### Table of Young's modulus and volume per atom: crystals that contain aluminium

The table below lists the Young's modulus and volume per atom of 14 crystals that contain aluminium. I calculated all values with PET-OMat-S in UPET.

```
crystal                Young's modulus (GPa)  volume per atom (Å³)
CrAlMo4N6 (R3)                        416.44                 9.595
MnAlFe2 (Heusler)                     313.20                11.466
Al2Ru (Fddd)                          231.96                14.087
Al4Ni3Ru (P4/mmm)                     226.63                12.432
Al2Ni5Cu (I4/mmm)                     216.30                11.365
Sc3Al3Ga2In3BN12 (P3)                 183.08                12.557
AlGaPN (I2_12_12_1)                   170.79                15.313
AlCu3Pt4 (I4/mmm)                     167.54                13.921
Al2NiCu (P4/mmm)                      147.41                12.577
Al4InAs2P3 (R3m)                      100.35                22.959
Al4SbAsP2 (Cm)                         97.98                23.590
LaAlInAu3 (P2/m)                       81.85                21.533
MnAlCdAgO4 (I-4)                       70.17                14.192
Al2GaInSb4 (P-4m2)                     61.25                31.664
```

In most cases, the crystal with the higher Young's modulus has the smaller volume per atom. One counterexample is Al2Ru compared with Sc3Al3Ga2In3BN12. Its Young's modulus is higher (231.96 GPa versus 183.08 GPa), while its volume per atom is larger (14.087 Å³ versus 12.557 Å³).

A further exception is Al4InAs2P3 against MnAlCdAgO4: Al4InAs2P3 has the higher Young's modulus (100.35 GPa versus 70.17 GPa), but its volume per atom is larger, at 22.959 Å³ compared with 14.192 Å³. In this table CrAlMo4N6 has the highest Young's modulus, 416.44 GPa, and Al2GaInSb4 the lowest, 61.25 GPa.